Fermi velocity and density of states near the Fermi level of crystals of two elements

We consider 10 crystals of two elements. Their Fermi velocity and density of states near the Fermi level were calculated at the PBEsol+D3(BJ) level with GPAW 26.7.0 and are listed in the table. Prior to these calculations, the structures were relaxed with r2SCAN. Unlike the other columns, the mean atomic mass is fixed by the formula and was not calculated.

<table>
<tr><th>crystal</th><th>structure</th><th>mean Fermi velocity (×10⁵ m/s)</th><th>mean atomic mass (u)</th><th>DOS within 0.2 eV of the Fermi level (states/eV per atom)</th></tr>
<tr><td>InAu</td><td>P4/mmm</td><td>13.03</td><td>156</td><td>0.276</td></tr>
<tr><td>AgSn</td><td>R-3m</td><td>12.50</td><td>113</td><td>0.337</td></tr>
<tr><td>GaP</td><td>rock salt</td><td>8.27</td><td>50</td><td>0.535</td></tr>
<tr><td>Cu2Ag</td><td>P-3m1</td><td>11.03</td><td>78</td><td>0.296</td></tr>
<tr><td>AuSn</td><td>CsCl type</td><td>12.97</td><td>158</td><td>0.415</td></tr>
<tr><td>AgSn</td><td>CsCl type</td><td>11.79</td><td>113</td><td>0.366</td></tr>
<tr><td>AgSn</td><td>NiAs type</td><td>11.41</td><td>113</td><td>0.368</td></tr>
<tr><td>CuSe</td><td>rock salt</td><td>8.29</td><td>71</td><td>0.518</td></tr>
<tr><td>LiO</td><td>rock salt</td><td>2.57</td><td>11</td><td>1.217</td></tr>
<tr><td>InAg</td><td>CsCl type</td><td>11.69</td><td>111</td><td>0.402</td></tr>
</table>

The values of the density of states near the Fermi level span a range between InAu, at 0.276 states/eV per atom, and LiO, at 1.217 states/eV per atom. The density of states near the Fermi level and the Fermi velocity broadly move in opposite directions: a higher density of states near the Fermi level usually goes with a lower Fermi velocity. Compared with Cu2Ag, AuSn has a higher density of states near the Fermi level (0.415 states/eV per atom versus 0.296 states/eV per atom) but a Fermi velocity that is higher (12.97 ×10⁵ m/s versus 11.03 ×10⁵ m/s), contrary to the general tendency. A mean density of states near the Fermi level of 0.354 states/eV per atom is found for the 5 crystals that contain silver, compared with 0.592 states/eV per atom for the rest.